### A computational survey of formation energy, volume per atom and density of states near the Fermi level in crystals of three elements

For 9 crystals of three elements, the formation energy, volume per atom and density of states near the Fermi level given below were computed with VASP at the PBEsol level.

```
crystal           formation energy (eV/atom)  volume per atom (Å³)  DOS within 0.2 eV of the Fermi level (states/eV per atom)
Li4SnH4 (I4/m)                         -0.21                 10.32                                                      0.158
Cu3AuSb4 (P2/m)                        -0.01                 19.98                                                      0.414
CuAg2Sn (Pmm2)                          0.01                 16.81                                                      0.259
Al2CoCu3 (P4mm)                        -0.21                 11.89                                                      0.413
MnFe6Co (P4/mmm)                        0.03                 10.83                                                      1.010
NbVC2 (R3m)                             0.10                 12.42                                                      0.584
Al4CoRh (P4/mmm)                       -0.55                 15.58                                                      0.435
ScWO4 (Cmmm)                           -2.71                 11.57                                                      0.347
PtWMo2 (Amm2)                          -0.09                 15.21                                                      0.807
```

The volume per atom ranges from 10.32 Å³ for Li4SnH4 to 19.98 Å³ for Cu3AuSb4. For the crystals listed, the formation energy shows no evident dependence on the volume per atom. Crystals that contain copper, 3 in number, show a mean volume per atom of 16.23 Å³, whereas the others show a mean of 12.66 Å³.